### Crystals that contain chromium: calculated density of states near the Fermi level and maximum atomic spin moment

For 10 crystals that contain chromium, the density of states near the Fermi level and maximum atomic spin moment given below were obtained from r2SCAN calculations performed in GPAW 26.7.0. Before these calculations, all structures were relaxed with PBE.

```
crystal      structure  DOS within 0.2 eV of the Fermi level (states/eV per atom)  max. spin moment of an atom (μB)
TiCrTe2          P-3m1                                                       0.80                             3.508
Cr3Ga2Fe3C2      P-4m2                                                       0.77                             2.267
CrFe2Ni           P4mm                                                       0.69                             2.822
Cr2CN            P-3m1                                                       0.64                             2.272
BaCr2As2        I4/mmm                                                       0.63                             2.950
MnCrSe2          P-3m1                                                       0.57                             4.128
TiCrS2           P-3m1                                                       0.42                             3.307
CrN          rock salt                                                       0.37                             2.691
CrTlS2             R3m                                                       0.25                             2.805
Nb2CrWN4         P-3m1                                                       0.19                             2.635
```

With 0.80 states/eV per atom, TiCrTe2 shows the highest density of states near the Fermi level of the crystals listed, whereas Nb2CrWN4 shows the lowest density of states near the Fermi level, 0.19 states/eV per atom. Within the present data, the maximum atomic spin moment gives no clear indication of the density of states near the Fermi level. CrFe2Ni (2.822 μB) and CrTlS2 (2.805 μB) are nearly matched in maximum atomic spin moment. Their density of states near the Fermi level, by contrast, is 0.69 states/eV per atom and 0.25 states/eV per atom, respectively.